# Calculated formation energy and mean nearest-neighbour distance of crystals that contain sulfur

For 19 crystals that contain sulfur we computed the formation energy and mean nearest-neighbour distance at the PBE+D3 level in GPAW 26.7.0. The results are given in the following table.

```
crystal            formation energy (eV/atom)  mean nearest-neighbour distance (Å)
Mg3ZnS4 (P4/mmm)                       −1.319                               2.5575
Ca2CdHgS4 (P3m1)                       −1.194                               2.5960
ZnS (zinc blende)                      −0.899                               2.3290
AlInS3 (R32)                           −0.882                               2.4569
Al4Se3S (P3m1)                         −0.762                               2.4264
SiS2 (Ibam)                            −0.734                               2.1494
CdS (wurtzite)                         −0.729                               2.5303
SiS2 (I-42d)                           −0.721                               2.1521
SiS2 (CdI2 type)                       −0.655                               2.3157
CdS (rock salt)                        −0.641                               2.7207
ZnS (rock salt)                        −0.616                               2.5268
CdS (NiAs type)                        −0.579                               2.7339
In4Se3S (P3m1)                         −0.559                               2.6307
Zn3CdTe2SeS (Cm)                       −0.550                               2.4769
SnSeS (C2/m)                           −0.428                               2.6334
SnSeS (P3m1)                           −0.419                               2.6476
ZnHg3S4 (P-43m)                        −0.391                               2.4235
GeSeS (P3m1)                           −0.215                               2.4888
SiS2 (P6_3/mmc)                        −0.198                               2.3675
```

The mean nearest-neighbour distance and the formation energy appear unrelated in this table, at least in any clear way.